For 11 point defects in crystals that contain oxygen, the table gives the gap between filled and empty levels and maximum atomic spin moment as calculated with HSE06+D3(BJ) in VASP. PBE supplies the relaxed structures on which these calculations rest.

| crystal | crystal structure | defect | gap between filled and empty levels (eV) | max. spin moment of an atom (μB) |
|---|---|---|---|---|
| SrCdAg4O4 | C2 | Ag vacancy (site 1 of 2), cell of 29 atoms | 0.43 | 0.2 |
| AlInCu2O4 | Pnnm | In vacancy, cell of 31 atoms | 0.00 | 0.4 |
| SiGeSn2O8 | Cmmm | Sn vacancy, cell of 23 atoms | 0.33 | 0.6 |
| KBe2BO3F2 | R32 | K vacancy, cell of 35 atoms | 0.00 | 0.2 |
| SiO2 | C2 | 12.5% Al | 0.51 | 0.3 |
| MgAlGaO4 | R3m | 25% N | 0.00 | 0.7 |
| Si3GeSn4O16 | Imm2 | Sn vacancy (site 3 of 4), cell of 23 atoms | 0.31 | 0.7 |
| Zn3CdO4 | P3m1 | Zn vacancy (site 3 of 3), cell of 31 atoms | 0.22 | 0.4 |
| Mg3ZnO4 | R-3m | Zn vacancy, cell of 31 atoms | 0.00 | 0.3 |
| Li8S3O | Pm-3m | As-doped, cell of 48 atoms | 0.00 | 0.3 |
| MgCdSn2O6 | Cm | Sn vacancy (site 2 of 2), cell of 29 atoms | 0.78 | 0.9 |

We see no clear link between the maximum atomic spin moment and the gap between filled and empty levels here. The mean gap between filled and empty levels comes to 0.48 eV for the 3 crystals that contain cadmium, against 0.14 eV for the rest.